# Table of ionisation energy, band gap and electron affinity for films that contain mercury

GPAW was used with PBEsol for all entries. The table holds ionisation energy, band gap and electron affinity. It covers 11 films that contain mercury. The geometries were not relaxed in this step. They had been relaxed with r2SCAN before.

```
crystal,crystal structure,film,ionisation energy (eV),band gap (eV),electron affinity (eV)
HgCdTe2(11-20),R3m,9.4 Å,5.148,1.0,4.2
HgPbS2(11-20),R3m,8.2 Å,5.182,1.3,3.8
ZnHgSeS(11-20),R3m,4.0 Å,5.794,2.0,3.8
ZnHg2Te3(010),Imm2,13.8 Å,4.987,0.6,4.4
Hg2SeS(11-20),P3m1,8.5 Å,5.495,0.9,4.6
HgSe(10-10),P3_121,13.5 Å,5.793,1.1,4.7
HgGeS(11-20),P3m1,5.3 Å,5.303,1.1,4.2
ZnHgTeSe(11-20),P3m1,6.5 Å,5.522,1.4,4.1
ZnHgS2(10-10),P6_3mc,6.8 Å,5.635,1.0,4.7
HgP4(010),P2_1/c,10.4 Å,4.861,0.5,4.4
Hg2TeS(11-20),R3m,8.8 Å,5.197,0.8,4.4
```

ZnHgSeS(11-20) has the largest band gap in the table, at 2.0 eV. HgP4(010) has the smallest, at 0.5 eV. The ionisation energy tends to follow the band gap. Crystals whose band gap is larger mostly have an ionisation energy that is higher.

HgPbS2(11-20) and ZnHgS2(10-10) break this trend. HgPbS2(11-20) has the larger band gap of the two, 1.3 eV against 1.0 eV. Yet its ionisation energy is lower: 5.182 eV against 5.635 eV. Split the table into two groups. The 4 crystals that contain selenium have a mean band gap of 1.4 eV. The rest average 0.9 eV.